The following table holds results for 10 crystals of space group P-31m, namely their volume per atom and lattice parameter c. These were computed with PBE in SIESTA.

| crystal | volume per atom (Å³) | c (Å) |
|---|---|---|
| Fe2N | 9.4 | 4.3376 |
| Cr2N | 9.7 | 4.4164 |
| Mn6O | 10.2 | 3.9681 |
| V2N | 10.5 | 4.5543 |
| Li2HfF6 | 11.5 | 4.6753 |
| Li2SnF6 | 11.6 | 4.6356 |
| Li2ZrF6 | 11.6 | 4.6927 |
| SrAs2O6 | 13.3 | 5.5044 |
| Ta2N | 13.5 | 4.9623 |
| Nb2N | 13.6 | 5.0001 |

Across most of the table, the crystals with a larger lattice parameter c are also the ones with a larger volume per atom. Mn6O and Fe2N are one counterexample. The lattice parameter c of Fe2N (4.3376 Å) is larger than that of Mn6O (3.9681 Å), but the volume per atom of Fe2N (9.4 Å³) is smaller than that of Mn6O (10.2 Å³). The largest volume per atom in the table belongs to Nb2N (13.6 Å³), and the smallest to Fe2N (9.4 Å³). No steady trend in the volume per atom is seen in the series V2N 10.5 Å³, Nb2N 13.6 Å³, Ta2N 13.5 Å³, even though only one element is replaced by the next one down its group.

PBE usually gives volumes slightly larger than measured, and so densities slightly too low.